Here you will find 14 crystals that contain titanium, each with its volume per atom and minimum optical phonon frequency as calculated in SIESTA at the AM05 level.

```
crystal     structure  volume per atom (Å³)  min. optical phonon at Γ (cm⁻¹)
ZrTiPb2O6      P4/mmm                 13.32                           -219.4
TiAu4            I4/m                 16.53                             84.9
Zr2TiNbN4        Pmmm                 10.97                            119.8
TiNbN2           C2/m                  9.94                            127.1
TiAl          WC type                 16.27                            185.1
TiSnO3           P4mm                 13.15                             86.5
TiSiC2         P6_3mc                 11.69                             74.0
TiSiO4           Cmmm                  9.17                             76.9
TiNbMo2N4        Pmmm                  9.94                           -306.9
TiSnO4           Cmmm                 11.48                           -130.3
ZrTiH2           Pmmm                 11.23                            170.0
TiSi             Cmmm                 14.12                            158.7
MgHfTiPbO6      F-43m                 12.62                           -254.2
TiO2           rutile                 10.40                             26.3
```

TiAl has the highest minimum optical phonon frequency in the table, at 185.1 cm⁻¹, and TiNbMo2N4 the lowest, at -306.9 cm⁻¹. The volume per atom and the minimum optical phonon frequency vary largely independently of each other across the table.

A quick guide to reading the table: any frequency listed with a minus sign is really imaginary, and an imaginary frequency tells us the structure isn't stable in this form.